### Results for crystals of space group P3m1 that contain molybdenum: Debye temperature, c-axis Drude plasma energy and shear modulus

This table gives the Debye temperature, c-axis Drude plasma energy and shear modulus for 9 crystals of space group P3m1 that contain molybdenum. The values come from calculations with r2SCAN, done in the unnamed plane-wave code.

```
crystal   elastic Debye temperature (K)  c-axis Drude plasma energy (eV)  shear modulus (GPa)
TaWMoN3                          560.39                            4.525                181.7
Zr2MoC2N                         684.06                            2.263                164.8
WMoC                             504.61                            7.789                161.2
Ta3MoC2                          455.43                            4.626                145.6
TaWMoP3                          493.57                            5.249                139.1
TaNbMoP3                         530.53                            3.225                133.1
TaWMoAs3                         407.73                            4.943                113.1
TiTaMoP3                         511.24                            2.259                111.7
TaNbMo                           289.41                            7.092                 59.0
```

- The c-axis Drude plasma energy is highest for WMoC, with 7.789 eV. It is lowest for TiTaMoP3, with 2.259 eV.
- Crystals with a higher Debye temperature mostly have a lower c-axis Drude plasma energy. There are exceptions.
- WMoC does not fit the pattern when set beside TaWMoAs3. Its Debye temperature is higher (504.61 K against 407.73 K). Its c-axis Drude plasma energy is higher (7.789 eV against 4.943 eV).